Below are lattice parameter a and formation energy of 12 crystals of space group P3m1 that contain carbon. None of the values is measured. They were computed in the unnamed code with PBEsol. Mean atomic mass comes from the chemical formula, not from the calculations.

| crystal | mean atomic mass (u) | a (Å) | formation energy (eV/atom) |
|---|---|---|---|
| TaW2Mo2C5 | 80.1 | 2.916 | −0.24 |
| ZrHf2SiC4 | 65.5 | 3.486 | −0.16 |
| HfVWC3 | 74.9 | 3.093 | −0.45 |
| ZrWC | 95.7 | 3.115 | −0.39 |
| GeSn2C5 | 46.3 | 3.255 | 1.19 |
| ZrHf3Al2C2 | 88.1 | 3.255 | −0.73 |
| Ti2Ta2CN | 80.6 | 3.042 | −0.96 |
| NbAlCO | 37.0 | 3.184 | −0.88 |
| Si7GeC8 | 22.8 | 3.097 | −0.19 |
| HfSi5Ge2C4 | 42.7 | 3.272 | 0.15 |
| Ta3VCN3 | 81.0 | 2.908 | −1.05 |
| Si5Ge2SnC4 | 37.7 | 3.380 | 0.33 |

Sorting by lattice parameter a roughly sorts by formation energy too. The crystals with a larger lattice parameter a mostly show a higher formation energy. Not every pair fits. For NbAlCO, the lattice parameter a is 3.184 Å, larger than the 2.916 Å of TaW2Mo2C5. Its formation energy of −0.88 eV/atom is lower than the −0.24 eV/atom of TaW2Mo2C5.